Poisson's ratio and elastic constant C33 of crystals of space group P4mm from calculation

This table gives the Poisson's ratio and elastic constant C33 of 8 crystals of space group P4mm. Every value was computed with PBEsol using the unnamed plane-wave code.

| crystal | Poisson's ratio | C33 (GPa) |
|---|---|---|
| TiTaNbRu3 | 0.332 | 341 |
| Sr2Li2SeSF2 | 0.240 | 73 |
| Al3CoNiRu | 0.256 | 336 |
| TiAlCoCu | 0.307 | 217 |
| TiMoCN | 0.278 | 613 |
| VCdO3 | 0.394 | 60 |
| Th2SbIO2 | 0.214 | 88 |
| TiNbCN | 0.236 | 683 |

At 0.394, the Poisson's ratio of VCdO3 is the highest listed. Th2SbIO2 sits at the other end with 0.214. Between Poisson's ratio and elastic constant C33, the table shows no evident link. Close in Poisson's ratio, at 0.240 and 0.236, the crystals Sr2Li2SeSF2 and TiNbCN still differ markedly in elastic constant C33, with 73 GPa and 683 GPa.